Using VASP at the r2SCAN level, we calculated the effective hole mass and band gap of 10 crystals that contain antimony. The results are tabulated below. Before these calculations, all structures had been relaxed with PBE.

| crystal | structure | hole mass (mₑ) | band gap (eV) |
|---|---|---|---|
| Ga6SbAsP4 | Cm | 0.167 | 0.489 |
| BiSbTe3 | C2 | 0.444 | 0.519 |
| Al5SbAs3P3 | Cm | 0.420 | 0.589 |
| TaBi2SbO8 | Immm | 1.514 | 0.603 |
| Al3GaIn2Sb6 | C2 | 0.110 | 0.764 |
| Ba4NaSb3O | I4/mcm | 0.730 | 0.895 |
| LaLu2SbO6 | R32 | 2.014 | 1.219 |
| VBi2SbO8 | P-1 | 2.371 | 1.366 |
| Hg3WPb3Sb2O14 | P321 | 1.552 | 2.079 |
| Li3SbO4 | Pmn2_1 | 1.273 | 3.278 |

Sorting the table by effective hole mass shows the band gap generally increasing as well, with some exceptions. BiSbTe3 and Al3GaIn2Sb6 go against this tendency. BiSbTe3 has the larger effective hole mass (0.444 mₑ against 0.110 mₑ), yet its band gap is smaller (0.519 eV against 0.764 eV). The comparison of LaLu2SbO6 with Li3SbO4 also runs counter to the trend. With 2.014 mₑ, LaLu2SbO6 has the larger effective hole mass (the value for Li3SbO4 is 1.273 mₑ), but its band gap of 1.219 eV is smaller than the 3.278 eV obtained for Li3SbO4. In terms of band gap, the extremes are Li3SbO4 (3.278 eV) and Ga6SbAsP4 (0.489 eV).